What follows is a table of 10 crystals that contain gallium. The band gap, effective hole mass and effective electron mass given for each were calculated in ABINIT with PBE.

| crystal | band gap (eV) | hole mass (mₑ) | electron mass (mₑ) |
|---|---|---|---|
| Al4GaInN6 (Cm) | 2.2 | 0.747 | 0.244 |
| Li2GaInO4 (P-3m1) | 2.1 | 1.499 | 0.318 |
| LiGaS2 (R3m) | 1.3 | 0.637 | 0.375 |
| Ga3InP4 (Cm) | 0.9 | 0.210 | 0.104 |
| Y5GaN6 (P3m1) | 0.9 | 0.295 | 0.335 |
| YScGaN3 (P3m1) | 0.9 | 0.625 | 0.372 |
| GaInP2 (Pmc2_1) | 0.8 | 0.176 | 0.073 |
| Al3GaB2P6 (Cm) | 0.7 | 0.379 | 0.337 |
| AlGa6As5P2 (Cm) | 0.7 | 0.112 | 0.048 |
| Al5GaSb6 (P3m1) | 0.6 | 0.123 | 0.062 |

Crystals with a larger effective hole mass tend to have a larger band gap as well, though the rule is not without exceptions. Exceptions exist, and Al3GaB2P6 and Ga3InP4 provide one. Although Al3GaB2P6 has the larger effective hole mass of the two, 0.379 mₑ against 0.210 mₑ, its band gap of 0.7 eV is smaller than that of Ga3InP4, 0.9 eV. Among the 4 crystals that contain indium, the mean band gap is 1.5 eV. The remaining crystals have a mean of 0.8 eV.